## Films that contain nickel: density of states near the Fermi level and work function

Below are 10 films that contain nickel with their density of states near the Fermi level and work function, each calculated with vdW-DF-cx using SIESTA 5.4.2. Before these calculations, each structure was relaxed with PBEsol.

```
crystal,crystal structure,film,DOS within 0.2 eV of the Fermi level (states/eV per atom),work function (eV)
BeNi(110),CsCl type,5.5 Å,0.420,5.1
NiIr2Si6(100),I4/mmm,5.9 Å,0.367,4.8
NiMo(101),P4/mmm,8.6 Å,1.001,4.7
Al2NiRu(110),P4/mmm,4.2 Å,0.840,4.7
TaNi3(100),Pmmn,4.2 Å,0.730,4.6
Ni2AuSn(001),Cmcm,4.3 Å,0.729,4.5
TiNiSi4(11-20),R-3m,7.3 Å,0.473,4.5
Al4Ni3(001),C2/m,13.6 Å,0.499,4.2
Al3Ni(11-20),R-3m,4.2 Å,0.635,4.2
ZrNiGe2(100),Pmn2_1,5.9 Å,0.572,4.0
```

BeNi(110) has the largest work function in the table (5.1 eV), and ZrNiGe2(100) has the smallest (4.0 eV). Work function and density of states near the Fermi level show no clear relation in this table.